The table below lists the band gap, surface energy and mean nearest-neighbour distance of 9 films with (11-20) faces, calculated with PW91 in SIESTA.

```
crystal         crystal structure    film  band gap (eV)  surface energy (J/m²)  mean nearest-neighbour distance (Å)
MgSe(11-20)              wurtzite   8.4 Å          2.908                    0.4                                2.559
CoCu(11-20)               WC type   6.1 Å          0.000                    2.3                                2.384
Ti4PdSi(11-20)              P-6m2   4.5 Å          0.000                    1.9                                2.612
IrRu(11-20)                  R-3m   8.1 Å          0.000                    3.1                                2.599
Ti(11-20)                  P6/mmm   9.0 Å          0.000                    2.1                                2.677
Zr2CN(11-20)                 R-3m   8.2 Å          0.000                    3.0                                2.223
In2PN(11-20)                 P3m1   3.9 Å          1.640                    0.4                                2.202
MgTe(11-20)              wurtzite  16.0 Å          2.601                    0.3                                2.802
Al2PN(11-20)                  R3m   8.6 Å          0.792                    0.5                                2.005
```

The mean nearest-neighbour distance ranges from 2.005 Å for Al2PN(11-20) to 2.802 Å for MgTe(11-20). No clear relation between surface energy and mean nearest-neighbour distance is apparent in this table.